Fermi velocity, density of states near the Fermi level and bulk modulus in a set of crystals that contain indium

This table reports calculated Fermi velocity, density of states near the Fermi level and bulk modulus for 6 crystals that contain indium. The calculations were made with WC in SIESTA 5.4.2.

```
crystal             mean Fermi velocity (×10⁵ m/s)  DOS within 0.2 eV of the Fermi level (states/eV per atom)  bulk modulus (GPa)
Al2In (CdI2 type)                             13.2                                                       0.43               58.03
Al3In (Cmmm)                                  11.6                                                       0.40               61.16
In3Pb (Cmmm)                                  11.2                                                       0.42               41.94
InBi (P4/nmm)                                  6.7                                                       0.28               39.83
InPt3 (Cu3Au type)                             3.9                                                       0.76              218.03
TiIn (P4/mmm)                                  3.6                                                       0.84              107.45
```

Crystals with a higher density of states near the Fermi level mostly have a higher bulk modulus as well. Compared with Al3In, Al2In has a higher density of states near the Fermi level, 0.43 states/eV per atom against 0.40 states/eV per atom. Its bulk modulus, however, is lower: 58.03 GPa for Al2In and 61.16 GPa for Al3In. At 218.03 GPa, the bulk modulus of InPt3 is the highest in the set. The lowest bulk modulus belongs to InBi, with 39.83 GPa.